### Calculated band gap, ionisation energy and electron affinity for sheets that contain zirconium

This page collects calculated band gap, ionisation energy and electron affinity for 9 sheets that contain zirconium. The calculations used LDA in GPAW. We did not relax the structures again here. They had already been relaxed with PBE+D3(BJ).

| crystal | form | band gap (eV) | ionisation energy (eV) | electron affinity (eV) |
|---|---|---|---|---|
| ZrTiN2Cl2 | 2 layers | 1.02 | 6.97 | 5.94 |
| ZrS2 | 2 layers | 0.80 | 6.53 | 5.73 |
| Zr3HfS8 | 2 layers | 0.89 | 6.53 | 5.64 |
| ZrHfS4 | 3 layers | 0.86 | 6.49 | 5.63 |
| ZrHf3S8 | single layer | 0.93 | 6.50 | 5.57 |
| Zr2Se3S | single layer | 0.25 | 5.79 | 5.55 |
| ZrHf2Se3S3 | 3 layers | 0.40 | 5.87 | 5.47 |
| ZrHf2Se4S2 | 2 layers | 0.32 | 5.78 | 5.46 |
| ZrGeTe4 | single layer | 0.57 | 4.86 | 4.30 |

The band gap ranges from 0.25 eV for Zr2Se3S to 1.02 eV for ZrTiN2Cl2. On the whole, the band gap is larger in crystals whose ionisation energy is higher. Compare Zr2Se3S (ionisation energy 5.79 eV, band gap 0.25 eV) with ZrGeTe4 (ionisation energy 4.86 eV, band gap 0.57 eV). Here the crystal with the higher ionisation energy has the smaller band gap. The 3 crystals that contain selenium have a mean band gap of 0.32 eV. The others average 0.84 eV.